Poisson's ratio and elastic constant C12 of crystals that contain gallium

For 18 crystals that contain gallium, we calculated the Poisson's ratio and elastic constant C12 with PET-OMAD-S, using UPET 0.3.1. The results are collected in the following table.

```
crystal               Poisson's ratio  C12 (GPa)
VGaNi2 (Heusler)                0.414      190.8
GaRe3 (Pm-3n)                   0.377      187.4
GaPt6Pb (P4/mmm)                0.377      177.5
YAlGaN3 (P3m1)                  0.340      152.9
AlGaNi2 (Heusler)               0.374      149.2
Zn2GaIn3O8 (R-3m)               0.319      115.5
LiGaCdPt (F-43m)                0.404      100.7
Ga7AsN6 (R3m)                   0.324       88.5
YSc2GaN4 (I4/mmm)               0.237       79.0
Li2GaPt (F-43m)                 0.333       78.4
AlGaBi2 (P4/mmm)                0.400       52.0
GaB2P3 (I-4m2)                  0.244       50.3
Ga4As3P (P-43m)                 0.257       49.7
LiGa (Fd-3m)                    0.259       36.9
Ga3InSb4 (P-43m)                0.278       36.7
Sc2GaAg (P4/mmm)                0.320       30.7
Al2GaN3 (I4/mmm)                0.208       30.5
Al3Ga2In2Sb7 (I-4m2)            0.276       18.6
```

In most cases, the crystal with the higher elastic constant C12 also has the higher Poisson's ratio. This does not hold for YSc2GaN4 and Sc2GaAg. The elastic constant C12 of YSc2GaN4 is higher (79.0 GPa against 30.7 GPa), but its Poisson's ratio of 0.237 is lower than the 0.320 of Sc2GaAg. The 3 crystals that contain platinum have a mean Poisson's ratio of 0.371, while the others average 0.308. Compare Sc2GaAg and Al2GaN3: with an elastic constant C12 of 30.7 GPa and 30.5 GPa, they are very close, yet the Poisson's ratio is 0.320 for one and 0.208 for the other.